Crystals of three elements: calculated band gap and maximum zone-centre phonon frequency without LO shift

For 12 crystals of three elements, the band gap and maximum zone-centre phonon frequency without LO shift were calculated with r2SCAN using the unnamed plane-wave code, and the results are collected in the table below.

```
crystal   structure  band gap (eV)  max. phonon at Γ, no LO shift (cm⁻¹)
SnPb2Se3       Immm            0.2                                   130
TaZn2N3      Cmc2_1            2.7                                   845
Al5In3N8         Pm            2.1                                   796
ZrTiNi2     Heusler            0.0                                   229
Au2PbP2        Cmcm            0.0                                   519
TaNb2W        F-43m            0.0                                   227
Na2MoO4        Cmcm            4.8                                   927
Sr2MnO3        Immm            0.0                                   535
Mg2Nb2O7       C2/m            3.9                                   923
SrRu2As2     I4/mmm            0.0                                   279
Al7GaP8          Pm            2.1                                   439
WMoO6          P4mm            0.5                                  1029
```

On the whole, the maximum zone-centre phonon frequency without LO shift tends to rise with the band gap. Compare SnPb2Se3 with Au2PbP2: the former has the larger band gap, at 0.2 eV against 0.0 eV, but its maximum zone-centre phonon frequency without LO shift of 130 cm⁻¹ is lower than the 519 cm⁻¹ of Au2PbP2. The comparison of TaZn2N3 with WMoO6 also runs counter to the trend. With 2.7 eV, TaZn2N3 has the larger band gap (the value for WMoO6 is 0.5 eV), but its maximum zone-centre phonon frequency without LO shift of 845 cm⁻¹ is lower than the 1029 cm⁻¹ obtained for WMoO6. WMoO6 tops the table for maximum zone-centre phonon frequency without LO shift with 1029 cm⁻¹, while SnPb2Se3 comes last with 130 cm⁻¹.